**Results for crystals of three elements: density of states near the Fermi level and maximum atomic spin moment**

Values of density of states near the Fermi level and maximum atomic spin moment for 12 crystals of three elements are given below. They were calculated with the unnamed plane-wave code at the PBEsol level. Mean atomic mass comes from the chemical formula, not from the calculations.

| crystal | mean atomic mass (u) | DOS within 0.2 eV of the Fermi level (states/eV per atom) | max. spin moment of an atom (μB) |
|---|---|---|---|
| MnCoB2 (I-4m2) | 33.9 | 0.6 | 1.42 |
| AlCoCu2 (R-3m) | 53.3 | 0.7 | 1.64 |
| CoCu2Ag (P3m1) | 73.5 | 0.7 | 1.71 |
| TiNbO4 (I-4m2) | 34.1 | 0.6 | 0.29 |
| Co2Ni3Cu2 (Cm) | 60.1 | 1.1 | 1.66 |
| SmCdPd (P-62m) | 123.1 | 3.7 | 5.61 |
| Fe4CoNi3 (R3m) | 57.3 | 1.2 | 2.45 |
| Co2AgAu (P-6m2) | 105.7 | 1.2 | 1.86 |
| Co2SiGe (P2_1/m) | 54.6 | 0.6 | 0.30 |
| Ti2AlAg (I4/mmm) | 57.6 | 1.2 | 0.24 |
| Co6SiGe2 (P-6) | 58.5 | 1.3 | 1.00 |
| MnRhSb (half-Heusler) | 93.2 | 0.6 | 3.44 |

The maximum atomic spin moment and the mean atomic mass tend to increase together in this table. MnCoB2 and Ti2AlAg go against this tendency. MnCoB2 has the larger maximum atomic spin moment of the two (1.42 μB against 0.24 μB). Yet its mean atomic mass is lower: 33.9 u against 57.6 u.